**Crystals of space group I4/mmm: volume per atom and density**

The table below lists the volume per atom and density of 9 crystals of space group I4/mmm, calculated with PBE in VASP 6.6.1. The mean atomic mass column is derived from the formula of each crystal, not calculated. With PBE, volumes tend to be slightly too large, and densities correspondingly slightly too low.

| crystal | volume per atom (Å³) | density (g/cm³) | mean atomic mass (u) |
|---|---|---|---|
| Li3B4 | 10.2 | 1.5 | 9 |
| YS3 | 20.2 | 3.8 | 46 |
| ZrPdSe4 | 25.6 | 5.6 | 86 |
| Zr | 23.1 | 6.5 | 91 |
| SnO3 | 10.2 | 6.8 | 42 |
| Ni3F | 11.1 | 7.3 | 49 |
| Zr4HfC3 | 16.0 | 7.5 | 72 |
| Mo2Bi | 20.0 | 11.1 | 134 |
| HfAu2 | 18.6 | 17.0 | 191 |

Of all entries, HfAu2 has the highest density (17.0 g/cm³) and Li3B4 the lowest (1.5 g/cm³). In general, the higher the density, the higher the mean atomic mass, although the trend is not strict. An exception: SnO3 has a higher density than ZrPdSe4 (6.8 g/cm³ and 5.6 g/cm³), but the mean atomic mass of SnO3, 42 u, is lower than that of ZrPdSe4, 86 u. The volume per atom of ZrPdSe4 is 25.6 Å³, that of SnO3 is 10.2 Å³. This difference outweighs the heavier atoms of ZrPdSe4, and so ZrPdSe4 is less dense than SnO3.